A look at the maximum gap near the Fermi level and maximum shift of a host atom of gallium vacancies in crystals that contain nitrogen

The table below lists the maximum gap near the Fermi level and maximum shift of a host atom of 14 gallium vacancies in crystals that contain nitrogen. I calculated all values with PBEsol in VASP.

```
crystal      crystal structure                                                                 defect  max. gap near the Fermi level (eV)  max. shift of a host atom (Å)
GaAlN2                   P-4m2                                           Ga vacancy, cell of 31 atoms                                 2.1                            0.2
GaAl3N4                   C222  Ga vacancy, −2.4% biaxial strain in the (110) plane, cell of 31 atoms                                 1.9                            0.1
AlGa2N3                  I-4m2                                           Ga vacancy, cell of 29 atoms                                 1.9                            0.2
AlGa5N6                   P31m                             Ga vacancy (site 1 of 2), cell of 35 atoms                                 1.7                            0.2
Al4GaN5                    R3m                                           Ga vacancy, cell of 39 atoms                                 1.5                            0.2
Al2Ga2InN5                  Cm                             Ga vacancy (site 2 of 2), cell of 29 atoms                                 1.2                            0.2
Sc2GaN3                   P3m1                             Ga vacancy (site 1 of 2), cell of 35 atoms                                 1.1                            0.6
ScGaInN3                  Imm2  Ga vacancy, −2.4% biaxial strain in the (001) plane, cell of 29 atoms                                 1.0                            0.4
ScGaN2                    Imma                             Ga vacancy (site 1 of 2), cell of 31 atoms                                 0.8                            0.2
Ga5InN6                     Cm                             Ga vacancy (site 5 of 5), cell of 35 atoms                                 0.8                            0.3
Al2GaBP3N                 Amm2                                           Ga vacancy, cell of 31 atoms                                 0.8                            0.5
Al5Ga3As5N3                 Cm                    Ga vacancy (next to 2 As and 2 N), cell of 31 atoms                                 0.6                            1.0
Ga2InN3                  I-4m2                                           Ga vacancy, cell of 29 atoms                                 0.4                            0.3
Sc3AlGaN5                 I4mm                                           Ga vacancy, cell of 49 atoms                                 0.3                            0.3
```

The maximum gap near the Fermi level and the maximum shift of a host atom largely move against each other: the larger the one, the smaller the other, as a rule. The Ga vacancy in Sc2GaN3 and the Ga vacancy in Ga2InN3 break the pattern. With 1.1 eV, the Ga vacancy in Sc2GaN3 has the larger maximum gap near the Fermi level (against 0.4 eV for the Ga vacancy in Ga2InN3), while its maximum shift of a host atom of 0.6 Å is larger than the 0.3 Å of the Ga vacancy in Ga2InN3. If I sort the table by maximum gap near the Fermi level, the Ga vacancy in GaAlN2 comes out on top at 2.1 eV and the Ga vacancy in Sc3AlGaN5 at the bottom at 0.3 eV.